The table lists net spin moment per atom and density of states near the Fermi level for 9 films that contain iron, calculated with RPBE in SIESTA. A prior relaxation with PBE supplies the structures used here.

\begin{tabular}{lrrrr}
\hline
crystal & crystal structure & film & net moment per atom (μB) & DOS within 0.2 eV of the Fermi level (states/eV per atom) \\
\hline
FeCo5Ru(100) & – & 8 Å, Ru at the surface & 1.84 & 1.26 \\
FeNi(001) & Cccm & 3.7 Å & 1.82 & 1.23 \\
FeCoNi(100) & Imm2 & 4.9 Å & 1.80 & 1.20 \\
Fe2Co5(100) & – & 8 Å, Fe at the surface & 2.04 & 1.19 \\
Fe2CoNi(110) & Pmmm & 8.2 Å & 1.97 & 1.16 \\
MnFeCo5(100) & – & 8 Å, Mn at the surface & 2.19 & 1.10 \\
Fe4Ni3(110) & C2/m & 7.9 Å & 1.84 & 1.02 \\
Fe3Co2Ni(010) & Cmmm & 5.8 Å & 2.13 & 1.00 \\
FeCo(010) & Cmmm & 12.1 Å & 2.25 & 0.86 \\
\hline
\end{tabular}

As a rule, where the density of states near the Fermi level is higher, the net spin moment per atom is smaller. Exceptions exist, among them Fe2Co5(100) and Fe4Ni3(110). The density of states near the Fermi level of Fe2Co5(100) is higher (1.19 states/eV per atom versus 1.02 states/eV per atom), while its net spin moment per atom is larger (2.04 μB versus 1.84 μB). A further exception involves FeCo5Ru(100) and FeCoNi(100). Of the two, FeCo5Ru(100) has the higher density of states near the Fermi level (1.26 states/eV per atom versus 1.20 states/eV per atom) and yet the larger net spin moment per atom (1.84 μB versus 1.80 μB). The largest net spin moment per atom belongs to FeCo(010) (2.25 μB), the smallest to FeCoNi(100) (1.80 μB). Averaged over the 5 crystals that contain nickel, the net spin moment per atom is 1.91 μB. The others average 2.08 μB.